For 12 films that contain silver, we calculated mean nearest-neighbour distance and work function with PBEsol, using VASP 6.6.1. The results are given in the following table.

```
crystal           crystal structure                     film  mean nearest-neighbour distance (Å)  work function (eV)
Zr2Ag(001)                   I4/mmm                   17.9 Å                                 2.97               3.835
Mg15Zn2Ag3(0001)                  –  12 Å, Zn at the surface                                 2.97               3.933
AgAu2Sn(11-20)                P-6m2                    8.4 Å                                 2.73               4.272
LiCdAgSn2(001)                    –  10 Å, Cd at the surface                                 2.77               4.377
Ag6AuSn(111)                      –   9 Å, Sn at the surface                                 2.86               4.394
AlAg(11-20)                    R-3m                    7.3 Å                                 2.72               4.419
Ta3Ag(001)                        –  13 Å, Ag at the surface                                 2.81               4.448
Zn2Ag3Au5(11-20)                  –   7 Å, Zn at the surface                                 2.67               4.511
Ag3Au(001)                     Pmmn                    5.0 Å                                 2.78               4.913
Ag2PdO2(010)                   Immm                    4.5 Å                                 2.12               5.153
AgO(001)                     I4_1/a                    4.6 Å                                 2.03               5.588
Ag2AuO6(001)                      –   7 Å, Ag at the surface                                 2.07               6.578
```

The largest work function in the table belongs to Ag2AuO6(001), at 6.578 eV, and the smallest to Zr2Ag(001), at 3.835 eV. The work function and the mean nearest-neighbour distance tend to move in opposite directions: a larger work function usually comes with a smaller mean nearest-neighbour distance. An exception is found in Ta3Ag(001) and AgAu2Sn(11-20). The work function is 4.448 eV for Ta3Ag(001) and 4.272 eV for AgAu2Sn(11-20), so Ta3Ag(001) has the larger work function, while its mean nearest-neighbour distance, 2.81 Å, is larger than that of AgAu2Sn(11-20), 2.73 Å. A further exception appears for Ag3Au(001) and AlAg(11-20). Here Ag3Au(001) has a larger work function, 4.913 eV compared with 4.419 eV, but a mean nearest-neighbour distance that is larger, 2.78 Å compared with 2.72 Å. Averaged over the 3 crystals that contain oxygen, the work function is 5.773 eV. For the remaining crystals the average is 4.345 eV.